## Films with (10-10) faces and their calculated work function, mean nearest-neighbour distance and surface energy

Calculations with GPAW at the PBEsol level supply the work function, mean nearest-neighbour distance and surface energy of the 10 films with (10-10) faces assembled in the table.

```json
[
  {"crystal": "CaGe2(10-10)", "crystal structure": "P6_3mc", "film": "10.4 Å", "work function (eV)": 3.611, "mean nearest-neighbour distance (Å)": 2.6442, "surface energy (J/m²)": 0.99},
  {"crystal": "NbN(10-10)", "crystal structure": "NiAs type", "film": "10.2 Å", "work function (eV)": 3.760, "mean nearest-neighbour distance (Å)": 2.1472, "surface energy (J/m²)": 2.61},
  {"crystal": "BaTl2(10-10)", "crystal structure": "P6_3/mmc", "film": "13.6 Å", "work function (eV)": 3.968, "mean nearest-neighbour distance (Å)": 3.2680, "surface energy (J/m²)": 0.84},
  {"crystal": "AlCd(10-10)", "crystal structure": "R-3m", "film": "3.4 Å", "work function (eV)": 4.282, "mean nearest-neighbour distance (Å)": 2.7188, "surface energy (J/m²)": 0.75},
  {"crystal": "Al(10-10)", "crystal structure": "hcp", "film": "14.8 Å", "work function (eV)": 4.285, "mean nearest-neighbour distance (Å)": 2.8288, "surface energy (J/m²)": 0.98},
  {"crystal": "RhB(10-10)", "crystal structure": "NiAs type", "film": "5.8 Å", "work function (eV)": 4.488, "mean nearest-neighbour distance (Å)": 2.0496, "surface energy (J/m²)": 2.70},
  {"crystal": "Al3NiCu2(10-10)", "crystal structure": "P-3m1", "film": "14.3 Å", "work function (eV)": 4.559, "mean nearest-neighbour distance (Å)": 2.4753, "surface energy (J/m²)": 1.54},
  {"crystal": "CoTe(10-10)", "crystal structure": "NiAs type", "film": "10.0 Å", "work function (eV)": 4.624, "mean nearest-neighbour distance (Å)": 2.5113, "surface energy (J/m²)": 0.72},
  {"crystal": "LiNbS2(10-10)", "crystal structure": "P6_3/mmc", "film": "11.5 Å", "work function (eV)": 4.628, "mean nearest-neighbour distance (Å)": 2.4524, "surface energy (J/m²)": 1.61},
  {"crystal": "RhTe2(10-10)", "crystal structure": "CdI2 type", "film": "16.9 Å", "work function (eV)": 4.632, "mean nearest-neighbour distance (Å)": 2.5953, "surface energy (J/m²)": 0.79}
]
```

Of the crystals in the table, BaTl2(10-10) has the largest mean nearest-neighbour distance, at 3.2680 Å, while RhB(10-10) has the smallest, at 2.0496 Å. Taken together, the entries show the surface energy falling as the mean nearest-neighbour distance grows in most cases, so that a larger mean nearest-neighbour distance mostly goes with a lower surface energy. A counterexample is provided by Al(10-10), whose mean nearest-neighbour distance is larger than that of CoTe(10-10) (2.8288 Å against 2.5113 Å) while its surface energy is higher (0.98 J/m² against 0.72 J/m²). The comparison of BaTl2(10-10) with AlCd(10-10) also breaks the pattern: with 3.2680 Å against 2.7188 Å, BaTl2(10-10) has the larger mean nearest-neighbour distance of the two, while its surface energy (0.84 J/m²) is higher than that of AlCd(10-10) (0.75 J/m²). Although the mean nearest-neighbour distances of Al3NiCu2(10-10) (2.4753 Å) and CoTe(10-10) (2.5113 Å) are almost equal, their surface energies differ markedly, at 1.54 J/m² and 0.72 J/m².